Computed formation energy, bulk modulus and volume per atom of crystals that contain gold

For 9 crystals that contain gold, the formation energy, bulk modulus and volume per atom were computed at the r2SCAN level with the unnamed plane-wave code. The values are given in the table.

| crystal | structure | formation energy (eV/atom) | bulk modulus (GPa) | volume per atom (Å³) |
|---|---|---|---|---|
| MgAu | CsCl type | −0.61 | 92.1 | 17.486 |
| Al5Ga3Au4 | P-43m | −0.39 | 112.8 | 18.206 |
| ScAu7Pt | Imm2 | −0.31 | 152.8 | 17.424 |
| Au8Sn | I4/mmm | 0.01 | 135.3 | 18.127 |
| Au7Pd | Fm-3m | −0.05 | 157.0 | 17.169 |
| TiAu7Pt | Imm2 | −0.14 | 131.5 | 17.166 |
| Cu3Au | Cu3Au type | −0.04 | 161.4 | 13.010 |
| AuBi | NiAs type | −0.01 | 85.5 | 25.643 |
| Ag4Au4Sn | Imm2 | −0.04 | 113.8 | 18.027 |

The largest volume per atom in the table was found for AuBi, at 25.643 Å³, and the smallest for Cu3Au, at 13.010 Å³. In general, a higher bulk modulus went together with a smaller volume per atom, although not in every case. The comparison of ScAu7Pt with TiAu7Pt ran counter to this: a bulk modulus of 152.8 GPa against 131.5 GPa came with a volume per atom of 17.424 Å³ against 17.166 Å³, so the volume per atom of ScAu7Pt was larger.